This table collects calculated maximum zone-centre phonon frequency without LO shift and mean nearest-neighbour distance for 14 crystals that contain tin. The method throughout is PBE, and the program is VASP.

```
crystal     structure  max. phonon at Γ, no LO shift (cm⁻¹)  mean nearest-neighbour distance (Å)
CaMg7Sn4        P-43m                                   264                                 2.97
K2SnCl6         Fm-3m                                   292                                 2.72
YRu3SiSn        P-6m2                                   376                                 2.64
SnS2             Pa-3                                   296                                 2.61
Ge3Sn          P6_3mc                                   251                                 2.54
K2SnAs2S6         P-3                                   383                                 2.49
Si3Ge3Sn2          Pm                                   394                                 2.49
BaSrTiSnO6       Pmmm                                   728                                 2.17
MgSnO2           P3m1                                   531                                 2.08
HfSnO4         P2_1/m                                   664                                 2.05
SiSnC2           P3m1                                   831                                 1.99
GeSnO4          P-4m2                                   740                                 1.94
Si5SnC6            Cm                                   843                                 1.91
FeSn2H6         Fm-3m                                  1540                                 1.83
```

The highest maximum zone-centre phonon frequency without LO shift in the table belongs to FeSn2H6 (1540 cm⁻¹). The lowest maximum zone-centre phonon frequency without LO shift belongs to Ge3Sn (251 cm⁻¹). Broadly, the mean nearest-neighbour distance moves against the maximum zone-centre phonon frequency without LO shift: a higher maximum zone-centre phonon frequency without LO shift mostly goes with a smaller mean nearest-neighbour distance. One exception is K2SnCl6. Its maximum zone-centre phonon frequency without LO shift is higher than that of Ge3Sn (292 cm⁻¹ against 251 cm⁻¹), yet its mean nearest-neighbour distance is larger (2.72 Å against 2.54 Å).